**Comparison of crystals with the zinc-blende structure by lattice parameter a and density**

All values below come from LDA calculations in VASP 6.6.1 and give the lattice parameter a and density of 8 crystals with the zinc-blende structure.

```
crystal  a (Å)  density (g/cm³)
LiH       4.17             0.73
BeSe      5.09             4.43
IrP       5.18            10.66
MgSe      5.87             3.40
CaSe      6.43             2.98
InSb      6.46             5.84
NaI       6.89             3.04
LaTe      7.07             5.00
```

Sorted by lattice parameter a, the crystals show no clear pattern in density. Compare BeSe and IrP. Their lattice parameters a nearly match at 5.09 Å and 5.18 Å, while their densities stand clearly apart at 4.43 g/cm³ and 10.66 g/cm³.